Calculated density of states near the Fermi level and Fermi velocity of crystals that contain indium

This table collects 6 crystals that contain indium together with their density of states near the Fermi level and Fermi velocity. The values come from calculations with RPBE, run in Quantum ESPRESSO. Before these calculations, the crystal structures had been relaxed with a different method, PBE. You do not need a calculation for the mean atomic mass: it comes straight from the formula.

\begin{tabular}{lrrrr}
\hline
crystal & structure & mean atomic mass (u) & DOS within 0.2 eV of the Fermi level (states/eV per atom) & mean Fermi velocity (×10⁵ m/s) \\
\hline
In2Cu & CdI2 type & 97.7 & 0.35 & 10.99 \\
LaInAg2 & Heusler & 117.4 & 0.40 & 6.21 \\
ZnIn2Ag & Heusler & 100.7 & 0.41 & 13.85 \\
LiIn2Ru & Heusler & 84.4 & 0.51 & 6.33 \\
InSi & wurtzite & 71.5 & 0.53 & 6.87 \\
LiInPCl & P-6m2 & 47.0 & 0.85 & 2.22 \\
\hline
\end{tabular}

The mean atomic mass and the density of states near the Fermi level tend to move in opposite directions: where the mean atomic mass is higher, the density of states near the Fermi level is mostly lower. LaInAg2 and In2Cu go against this. With 117.4 u, LaInAg2 has the higher mean atomic mass (for In2Cu it is 97.7 u), but the density of states near the Fermi level of LaInAg2, 0.40 states/eV per atom, is higher than that of In2Cu, 0.35 states/eV per atom. Of all the crystals in the table, LiInPCl has the highest density of states near the Fermi level, 0.85 states/eV per atom, and In2Cu has the lowest, 0.35 states/eV per atom.